The minimum optical phonon frequency, volume per atom, maximum zone-centre phonon frequency without LO shift and net spin moment per atom of crystals that contain manganese

I ran PBEsol calculations in SIESTA 5.4.2 for 6 crystals that contain manganese, and the table below gives the minimum optical phonon frequency, volume per atom, maximum zone-centre phonon frequency without LO shift and net spin moment per atom that came out of them.

```
crystal,structure,min. optical phonon at Γ (cm⁻¹),volume per atom (Å³),"max. phonon at Γ, no LO shift (cm⁻¹)",net moment per atom (μB)
MnCdSe2,R3m,34.11,26.56,223.6,1.25
CaMn2Sb2,P-3m1,62.24,24.30,233.3,0.00
MnSb,NiAs type,124.98,19.56,234.8,1.56
MgMnO2,P3m1,120.13,12.61,501.1,1.25
MnO,P4_2/mmc,192.23,11.02,581.9,1.68
MgMnO3,I4/mcm,-253.46,9.41,853.4,0.00
```

The minimum optical phonon frequency and the net spin moment per atom broadly go together here, so that a higher minimum optical phonon frequency usually comes with a larger net spin moment per atom. Not every pair fits, though. CaMn2Sb2 has a minimum optical phonon frequency of 62.24 cm⁻¹ and MnCdSe2 one of 34.11 cm⁻¹, so CaMn2Sb2 is the one with the higher minimum optical phonon frequency, and still its net spin moment per atom of 0.00 μB is smaller than the 1.25 μB of MnCdSe2.

The phonon frequencies below follow the usual convention, so a negative value stands for an imaginary frequency. Any such value tells us the structure is not stable as it stands.